# Overview of work function and density of states near the Fermi level in films that contain titanium

The table below lists the work function and density of states near the Fermi level of 15 films that contain titanium, all calculated with PBE+rVV10L in VASP. For the structures, we used geometries relaxed with PBEsol.

| crystal | crystal structure | film | work function (eV) | DOS within 0.2 eV of the Fermi level (states/eV per atom) |
|---|---|---|---|---|
| ZrTiSi2(010) | Pmn2_1 | 6.7 Å | 2.788 | 0.582 |
| Ti2C(11-20) | R-3m | 7.6 Å | 3.229 | 1.037 |
| Ti3MoCN(010) | Imm2 | 4.2 Å | 3.522 | 0.837 |
| TiTa3Nb2(100) | – | 10 Å, Ti at the surface | 3.620 | 0.966 |
| TiSi(010) | Cmmm | 6.2 Å | 3.692 | 0.737 |
| TiNi4Si2Ge(100) | – | 9 Å, Ti at the surface | 3.815 | 0.509 |
| TiGe2(100) | Fddd | 3.7 Å | 4.061 | 0.675 |
| TiIn(110) | P4/mmm | 10.5 Å | 4.176 | 0.995 |
| TiPtSi2(010) | Pmn2_1 | 16.4 Å | 4.180 | 0.504 |
| HfTi2(11-20) | P-6m2 | 11.6 Å | 4.454 | 1.437 |
| TiSi2(001) | – | 7 Å, Si at the surface | 4.505 | 0.453 |
| TiAlSi(001) | – | 7 Å, Al at the surface | 4.517 | 0.825 |
| TiPdSi2(010) | P2_1/m | 7.0 Å | 4.561 | 0.615 |
| TiTaSi(001) | – | 7 Å, Ta at the surface | 4.739 | 1.128 |
| TiMoSi(001) | – | 7 Å, Mo at the surface | 4.809 | 0.743 |

We see no consistent pattern between the work function and the density of states near the Fermi level among these entries. Averaged over the 9 entries that contain silicon, the density of states near the Fermi level comes to 0.677 states/eV per atom, against 0.991 states/eV per atom for the remaining crystals. The density of states near the Fermi level ranges from 0.453 states/eV per atom for TiSi2(001) up to 1.437 states/eV per atom for HfTi2(11-20).